The table covers 16 crystals of space group P2_1/m. Their band gap, formation energy and volume per atom were obtained from calculations with r2SCAN+D3(BJ) in VASP 6.6.1. The mean atomic mass follows directly from the composition and is not a calculated quantity.

| crystal | mean atomic mass (u) | band gap (eV) | formation energy (eV/atom) | volume per atom (Å³) |
|---|---|---|---|---|
| ScHO2 | 19.49 | 4.53 | -2.8506 | 8.9 |
| ZrTe2S | 94.62 | 0.00 | -1.0225 | 25.8 |
| TiSe3 | 71.20 | 0.18 | -0.9679 | 21.6 |
| Ti2Te3Se | 92.92 | 0.00 | -0.9384 | 26.3 |
| W2SeS3 | 90.47 | 1.07 | -0.8854 | 18.7 |
| ZnSCl | 44.30 | 0.00 | -0.8474 | 18.7 |
| ZrTe3 | 118.51 | 0.00 | -0.8378 | 29.3 |
| ZnSeCl | 59.93 | 0.00 | -0.8288 | 21.6 |
| MoSe2 | 84.63 | 0.00 | -0.6378 | 20.9 |
| TiTe3 | 107.67 | 0.00 | -0.5805 | 27.1 |
| Mo2Te3Se | 108.95 | 0.00 | -0.3900 | 24.7 |
| MoTe2 | 117.05 | 0.00 | -0.2882 | 25.6 |
| SnTeSe | 108.43 | 0.00 | -0.2632 | 29.5 |
| W2Te3Se | 138.24 | 0.00 | -0.2267 | 24.9 |
| NbBiTe4 | 135.38 | 0.00 | -0.2086 | 30.0 |
| InB3P2N2 | 29.65 | 0.00 | -0.0699 | 13.8 |

Of all entries, the volume per atom is largest for NbBiTe4, at 30.0 Å³, and smallest for ScHO2, at 8.9 Å³. Across the table, volume per atom and mean atomic mass largely rise together.

Compare SnTeSe and W2Te3Se: volume per atom 29.5 Å³ and 24.9 Å³, mean atomic mass 108.43 u and 138.24 u. Despite the larger volume per atom, SnTeSe has the lower mean atomic mass. Of the entries, 9 contain tellurium. Their mean volume per atom is 27.0 Å³, compared with 17.7 Å³ for the remainder.